Here you find 6 crystals of space group Cm. For each of them, the volume per atom and formation energy were calculated with PBE+D3(BJ) in GPAW 26.7.0, and the table shows the results.

```
crystal	volume per atom (Å³)	formation energy (eV/atom)
Hf3TeSe5	25.09	-1.2431
Hf3SnSe3S5	23.03	-1.2422
In4Se3S	28.29	-0.5143
In6Se5S	28.52	-0.5062
Bi4AsTeSe3Br	29.54	-0.2909
InSbTe2Se	29.14	-0.2306
```

- The formation energy ranges from -1.2431 eV/atom for Hf3TeSe5 to -0.2306 eV/atom for InSbTe2Se.
- In most cases, the crystals whose formation energy is higher are also those whose volume per atom is larger.
- Not every pair fits. Take Hf3SnSe3S5 (formation energy -1.2422 eV/atom, volume per atom 23.03 Å³) and Hf3TeSe5 (formation energy -1.2431 eV/atom, volume per atom 25.09 Å³): Hf3SnSe3S5 has the higher formation energy, yet its volume per atom is smaller.
- Averaged over the 3 crystals that contain indium, the formation energy comes to -0.4170 eV/atom. The other crystals average -0.9254 eV/atom.